The entries in the table are the transverse speed of sound and bulk modulus of 12 crystals of space group Cm that contain germanium, computed with PET-OMat-S in UPET 0.3.1.

| crystal | transverse speed of sound (km/s) | bulk modulus (GPa) |
|---|---|---|
| Ge2Sn2Te3Se | 1.68 | 28.6 |
| GeSn6C | 1.76 | 41.6 |
| Ge4SnC | 2.63 | 62.7 |
| Si4Ge5Sn | 3.24 | 63.8 |
| Si8GeSn2C | 3.40 | 67.5 |
| Si2Ge2PbC | 2.38 | 68.7 |
| Si6Ge3C | 4.22 | 87.2 |
| Si5GeSnC3 | 3.93 | 87.4 |
| SiGe5C4 | 4.49 | 139.0 |
| Al2Co4SiGe3 | 3.25 | 147.5 |
| Al2Co4Si3Ge | 3.76 | 160.9 |
| WMoSi2Ge2 | 3.88 | 179.9 |

The transverse speed of sound ranges from 1.68 km/s for Ge2Sn2Te3Se to 4.49 km/s for SiGe5C4. There is a general tendency in the table for the transverse speed of sound to be higher when the bulk modulus is higher.

An exception is found in Al2Co4SiGe3 and Si6Ge3C, where the crystal with the higher bulk modulus, Al2Co4SiGe3 (147.5 GPa against 87.2 GPa), has the lower transverse speed of sound, 3.25 km/s against 4.22 km/s. Among the entries, 9 crystals contain silicon. Their transverse speed of sound averages 3.62 km/s, while the others average 2.02 km/s.